# Results for crystals of four elements: volume per atom and elastic constant C33

Below are 12 crystals of four elements. For each, the volume per atom and elastic constant C33 were calculated with PET-OMat-S, using UPET.

```
crystal      structure  volume per atom (Å³)  C33 (GPa)
HfV2SiO8           I-4                  9.98      324.8
Ti2VCo2Ge        P-6m2                 13.64      299.0
Ta3Co3SiGe2        P-6                 13.96      274.6
HfSiSn2O8          I-4                 10.86      268.8
TiMn2SnO6           R3                 11.94      180.6
Al4Ni2AgIr      P4/mmm                 13.60      167.4
CdNi6Hg2Pb3      P-6m2                 18.26      138.2
AlGa2As2P         P3m1                 22.74      137.8
ZrInAuPd          P4mm                 19.80      129.2
Li4In2CoPd         R3m                 15.59      112.4
CuRuTeSe           R3m                 18.99      102.7
Ba2Pd4Sb3P        P4mm                 24.99       48.0
```

At the top of the range lies HfV2SiO8, with an elastic constant C33 of 324.8 GPa. At the bottom lies Ba2Pd4Sb3P, with 48.0 GPa. The elastic constant C33 and the volume per atom tend to move in opposite directions. Where the elastic constant C33 is higher, the volume per atom is mostly smaller.

Compare Ti2VCo2Ge and HfSiSn2O8. The elastic constant C33 of Ti2VCo2Ge is higher, at 299.0 GPa against 268.8 GPa. Yet its volume per atom is larger: 13.64 Å³ against 10.86 Å³. Another exception appears when Ta3Co3SiGe2 is compared with TiMn2SnO6. Ta3Co3SiGe2 has a higher elastic constant C33 (274.6 GPa against 180.6 GPa). Its volume per atom is still larger (13.96 Å³ against 11.94 Å³). The mean elastic constant C33 is 289.4 GPa among the 3 crystals that contain silicon. It is 146.1 GPa among all other entries.